The surface energy and mean nearest-neighbour distance of films with (010) faces that contain ruthenium, as calculated

Listed below are 13 films with (010) faces that contain ruthenium with their surface energy and mean nearest-neighbour distance. All values were calculated with MACE-MPA-0 in MACE.

| crystal | crystal structure | film | surface energy (J/m²) | mean nearest-neighbour distance (Å) |
|---|---|---|---|---|
| TiRuO4(010) | Cmmm | 9.9 Å | 0.438 | 1.9307 |
| HfTiRuN3(010) | Imm2 | 4.1 Å | 1.022 | 2.0414 |
| RbRu2Ge2(010) | Fddd | 8.0 Å | 1.054 | 2.5982 |
| CuRuBC(010) | Amm2 | 3.5 Å | 1.383 | 1.8870 |
| Al6NiPt2Ru3(010) | Cmmm | 12.8 Å | 1.640 | 2.5510 |
| Ru2AsP(010) | Pmc2_1 | 13.0 Å | 1.757 | 2.3058 |
| Al2Ru(010) | Fddd | 8.0 Å | 1.963 | 2.5453 |
| NiRuGe2(010) | Pmc2_1 | 12.3 Å | 2.110 | 2.4093 |
| Al3NiRu2(010) | Cmmm | 18.5 Å | 2.131 | 2.5381 |
| Zr3Ru2MoSi3(010) | Amm2 | 11.8 Å | 2.318 | 2.5692 |
| NiPtRu2(010) | Cm | 5.3 Å | 2.417 | 2.5171 |
| CoNiRu(010) | Pmm2 | 8.9 Å | 2.548 | 2.4621 |
| LuRuB4(010) | Pbam | 17.1 Å | 2.650 | 1.9514 |

In this table, the mean nearest-neighbour distance does not follow the surface energy in any clear way. The mean surface energy is 2.169 J/m² among the 5 crystals that contain nickel and 1.573 J/m² among the others. The surface energy ranges from 0.438 J/m² for TiRuO4(010) to 2.650 J/m² for LuRuB4(010).